Below you will find 10 crystals that contain bromine. Their effective electron mass and minimum optical phonon frequency were calculated with rVV10, and the unnamed code was the program used.

| crystal | structure | electron mass (mₑ) | min. optical phonon at Γ (cm⁻¹) |
|---|---|---|---|
| GeSnBr4 | P4/nmm | 0.34 | −67.0 |
| ZnPb2Br6 | I4/mmm | 0.30 | −51.5 |
| RbKAl2Br8 | Cmmm | 0.31 | −44.8 |
| SnPbBr4 | P4/nmm | 0.31 | −40.9 |
| HgGe2Br6 | P-3m1 | 0.50 | 16.6 |
| CdGe2Br6 | P-3m1 | 0.33 | 17.6 |
| C5Br4 | P2_1/c | 1.23 | 20.7 |
| SiH22C16Br6N2F2 | P-1 | 2.15 | 23.2 |
| SnAs2H22C16Br6F2 | P-1 | 1.59 | 27.0 |
| TaBr3O | C2/m | 1.79 | 30.6 |

The largest effective electron mass belongs to SiH22C16Br6N2F2, at 2.15 mₑ. At the other end sits ZnPb2Br6, whose effective electron mass of 0.30 mₑ is the smallest in the table. One trend stands out: when the effective electron mass is larger, the minimum optical phonon frequency is in most cases higher too. Not every pair follows it. Compare GeSnBr4 and SnPbBr4: the effective electron mass of GeSnBr4 is 0.34 mₑ, that of SnPbBr4 is 0.31 mₑ, but for the minimum optical phonon frequency we find −67.0 cm⁻¹ for GeSnBr4 and −40.9 cm⁻¹ for SnPbBr4, so the minimum optical phonon frequency of GeSnBr4 is lower. The 3 crystals that contain carbon have a mean effective electron mass of 1.66 mₑ. For the others, the mean is 0.55 mₑ. Here is a simple rule for reading the table: a negative phonon frequency is really an imaginary one. If such a value appears, the structure is not stable in this form.